Each row is one of 18 films that contain lanthanum, and the columns give its density of states near the Fermi level and work function as calculated with r2SCAN using VASP 6.6.1. The crystal structures were relaxed beforehand with another method, PBEsol.

| crystal | crystal structure | film | DOS within 0.2 eV of the Fermi level (states/eV per atom) | work function (eV) |
|---|---|---|---|---|
| LaSi(010) | Pnma | 7.9 Å | 0.65 | 2.82 |
| LaZnPd2(10-10) | P6_3/mmc | 11.4 Å | 0.46 | 3.26 |
| LaCo2P2(101) | I4/mmm | 7.1 Å | 0.55 | 4.19 |
| La3Cu4Hg2(11-20) | – | 8 Å, Cu at the surface | 0.92 | 3.18 |
| LaIrP(110) | I4_1md | 7.3 Å | 0.45 | 3.39 |
| LaPbSe2(110) | – | 8 Å, Pb at the surface | 0.46 | 3.57 |
| LaMgAg2(110) | – | 10 Å, La at the surface | 0.74 | 2.64 |
| LaHg2(11-20) | – | 8 Å, Hg at the surface | 0.91 | 3.86 |
| LaH2(110) | fluorite | 4.0 Å | 0.41 | 1.95 |
| LaRu2Si2(100) | I4/mmm | 8.4 Å | 0.70 | 4.22 |
| Ac3La2(110) | – | 10 Å, La at the surface | 1.72 | 2.95 |
| LaAl3Cu(100) | I4mm | 8.5 Å | 0.56 | 3.97 |
| LaTe(001) | rock salt | 16.0 Å | 0.55 | 2.70 |
| La2CuO4(100) | I4/mmm | 4.0 Å | 0.20 | 4.41 |
| LaAl2Ge2(11-20) | P-3m1 | 6.4 Å | 0.33 | 3.62 |
| LaPd2Ge2(100) | I4/mmm | 6.5 Å | 0.82 | 3.94 |
| LaSe(110) | – | 8 Å, La at the surface | 0.57 | 2.32 |
| LaNi2SiGe(110) | I4mm | 8.2 Å | 0.64 | 3.83 |

Sorting by density of states near the Fermi level does not sort the crystals by work function in any clear way, so the two seem unrelated in this table. Compare LaAl3Cu(100) and LaTe(001): the density of states near the Fermi level is almost equal (0.56 states/eV per atom against 0.55 states/eV per atom), while the work function is 3.97 eV against 2.70 eV.